Crystals of space group I4/mmm compared by Fermi velocity, mean nearest-neighbour distance, maximum zone-centre phonon frequency without LO shift and formation energy

For this comparison I took 10 crystals of space group I4/mmm and calculated their Fermi velocity, mean nearest-neighbour distance, maximum zone-centre phonon frequency without LO shift and formation energy with PBEsol, using CP2K.

```
crystal  mean Fermi velocity (×10⁵ m/s)  mean nearest-neighbour distance (Å)  max. phonon at Γ, no LO shift (cm⁻¹)  formation energy (eV/atom)
In3Sn                              12.0                                 3.31                                 108.3                      -0.002
Au3Sn                               9.0                                 2.97                                 131.5                      -0.009
Hf2Ag                               4.7                                 2.97                                 159.9                      -0.129
NbGe2                               6.8                                 2.78                                 217.8                      -0.354
TaGe2                               7.8                                 2.77                                 226.1                      -0.250
TiTaAl2                             4.3                                 2.80                                 317.0                      -0.320
NbAl3                               2.9                                 2.71                                 354.8                      -0.417
LiHf2                               4.2                                 3.02                                 361.8                       0.187
Mn2Al                               2.2                                 2.39                                 388.4                      -0.239
Al2Ir                               5.2                                 2.62                                 449.3                      -0.651
```

The maximum zone-centre phonon frequency without LO shift and the Fermi velocity largely move against each other: the higher the one, the lower the other, as a rule. The tendency does not hold for Al2Ir compared with NbAl3. Although the maximum zone-centre phonon frequency without LO shift of Al2Ir is higher (449.3 cm⁻¹ against 354.8 cm⁻¹), its Fermi velocity, 5.2 ×10⁵ m/s, is higher than the 2.9 ×10⁵ m/s of NbAl3.

Averaging the maximum zone-centre phonon frequency without LO shift gives 377.4 cm⁻¹ for the 4 crystals that contain aluminium and 200.9 cm⁻¹ for all the others. Of all the crystals in the table, Al2Ir has the highest maximum zone-centre phonon frequency without LO shift, 449.3 cm⁻¹. The lowest maximum zone-centre phonon frequency without LO shift, 108.3 cm⁻¹, belongs to In3Sn.